Calculated gap between filled and empty levels and distance to the site's neighbours of point defects in crystals that contain oxygen

Using the unnamed code with r2SCAN+rVV10, I calculated the gap between filled and empty levels and distance to the site's neighbours of 16 point defects in crystals that contain oxygen, and these are the values.

| crystal | crystal structure | defect | gap between filled and empty levels (eV) | mean distance to neighbours (Å) |
|---|---|---|---|---|
| KNbO3 | Amm2 | 16.7% S | 1.153 | 2.426 |
| MoO3 | Pnma | 8.33% Ge | 0.000 | 2.155 |
| SrO2 | Cmcm | 25% Ba | 2.828 | 2.644 |
| Ba3NaRu2O9 | P6_3/mmc | La-doped, cell of 30 atoms | 0.000 | 2.869 |
| BaNiO2 | Cmcm | 6.25% Al | 0.000 | 1.847 |
| Sr2NbAlO6 | Fm-3m | S-doped, cell of 40 atoms | 2.915 | 2.232 |
| ScVO4 | I4_1/a | Mn-doped, cell of 24 atoms | 1.638 | 1.700 |
| PbTiO3 | P4mm | H-doped, cell of 30 atoms | 0.000 | 1.970 |
| Ti3PbO7 | P2_1/m | Ag-doped, cell of 44 atoms | 0.132 | 2.283 |
| NiO | rock salt | C-doped, cell of 32 atoms | 0.000 | 2.000 |
| LiTaO3 | R3c | B-doped, cell of 40 atoms | 0.000 | 2.149 |
| K2BrClO6 | R3m | Se-doped, cell of 40 atoms | 0.557 | 1.664 |
| LiLa2FeO6 | R-3 | Ru-doped, cell of 40 atoms | 0.824 | 1.932 |
| YGaO3 | P6_3cm | Sn-doped, cell of 30 atoms | 0.000 | 2.115 |
| MgAl2O4 | Cmcm | 4.17% S | 5.383 | 2.182 |
| MgZnO2 | Pmc2_1 | 12.5% Ga | 0.000 | 1.880 |

Of all entries, La-doped Ba3NaRu2O9 shows the largest distance to the site's neighbours, at 2.869 Å, while the smallest distance to the site's neighbours belongs to Se-doped K2BrClO6, at 1.664 Å. The gap between filled and empty levels and the distance to the site's neighbours do not appear to be related in any clear way here.